We calculated the electron affinity and band gap of 6 sheets that contain selenium with HSE06, using VASP. The table collects the results. All structures were first relaxed with r2SCAN+D3(BJ). The calculations here then started from them.

```
crystal	form	electron affinity (eV)	band gap (eV)
ZrSn3Se8	2 layers	5.7	0.953
Sb2Se3	single layer	4.8	1.010
Sb2TeSe2	parallel, Se over Se	4.6	1.060
TiSn3SeS7	single layer	5.7	1.330
MoTeSe	3 layers	3.8	1.480
GaSe	turned 180°, Se over Se	3.4	2.661
```

The band gap ranges from 0.953 eV for ZrSn3Se8 up to 2.661 eV for GaSe. Crystals with a larger electron affinity mostly have a smaller band gap. Sb2Se3 and TiSn3SeS7 are one counterexample. The electron affinity of TiSn3SeS7 (5.7 eV) is larger than that of Sb2Se3 (4.8 eV), but the band gap of TiSn3SeS7 (1.330 eV) is larger than that of Sb2Se3 (1.010 eV).